Calculated band gap and elastic constant C33 for crystals that contain lead

The table below lists the band gap and elastic constant C33 of 10 crystals that contain lead, calculated with r2SCAN in the unnamed code.

\begin{tabular}{lrrr}
\hline
crystal & structure & band gap (eV) & C33 (GPa) \\
\hline
Pb4Te3Se & R3m & 0.7 & 46.67 \\
Ca3La3CdPb & R-3m & 0.0 & 61.76 \\
Ca3La3Pb2 & R-3m & 0.0 & 66.61 \\
HgPbTeSe & P3m1 & 0.4 & 40.64 \\
Ba3ZrPb2O9 & P-3m1 & 1.5 & 235.40 \\
PdPb & NiAs type & 0.0 & 146.08 \\
RhPb & NiAs type & 0.0 & 198.91 \\
NbPbS2 & P6\_3/mmc & 0.0 & 187.91 \\
GePb4Te5 & R-3m & 0.9 & 68.44 \\
WPb2 & P6\_422 & 0.0 & 206.41 \\
\hline
\end{tabular}

The lowest elastic constant C33 is obtained for HgPbTeSe (40.64 GPa) and the highest elastic constant C33 for Ba3ZrPb2O9 (235.40 GPa). Within this table, band gap cannot be predicted from elastic constant C33 in any evident way.

Calculations of this type do not establish that the crystals can be made, and a number of them exist only on paper.